### Results for crystals of three elements: elastic constant C33, elastic constant C13 and Poisson's ratio

The table lists the elastic constant C33, elastic constant C13 and Poisson's ratio of 13 crystals of three elements, calculated with PET-MAD-S 1.6 in UPET.

```
crystal   structure  C33 (GPa)  C13 (GPa)  Poisson's ratio
KClF4        I4/mcm       33.3       20.4             0.33
InAlSb2       P-4m2       65.6       36.1             0.29
Ge2PbTe3      P-3m1       67.9       33.5             0.23
GaCuTe2       I-42d       70.8       41.6             0.30
SiSnPb         P3m1       82.2       35.0             0.32
Sn5Te4S      I4/mmm      103.5        7.7             0.28
ThCu2Ge2     P4/nmm      170.5       87.5             0.35
HfV4C3     P6_3/mmc      357.9       95.7             0.42
Hf5CN4         R-3m      363.8      152.4             0.24
AlGa4N5         R3m      416.2       81.0             0.25
HfWN2           P-6      576.3      161.7             0.26
AlGa2N3       P-3m1      590.7       86.7             0.23
NbVN2           P-6      635.5      135.8             0.24
```

HfWN2 shows the highest elastic constant C13 of the set, 161.7 GPa, and Sn5Te4S the lowest, 7.7 GPa. Where the elastic constant C13 is higher, the elastic constant C33 is mostly higher too. The trend does not hold for InAlSb2 against Sn5Te4S. Although InAlSb2 has a higher elastic constant C13, 36.1 GPa compared with 7.7 GPa, its elastic constant C33 of 65.6 GPa is lower than the 103.5 GPa of Sn5Te4S. With almost equal elastic constants C13, 87.5 GPa for ThCu2Ge2 and 86.7 GPa for AlGa2N3, the two crystals still differ markedly in elastic constant C33: 170.5 GPa against 590.7 GPa. Crystals that contain hafnium, 3 in number, show a mean elastic constant C13 of 136.6 GPa, while the others show 56.5 GPa.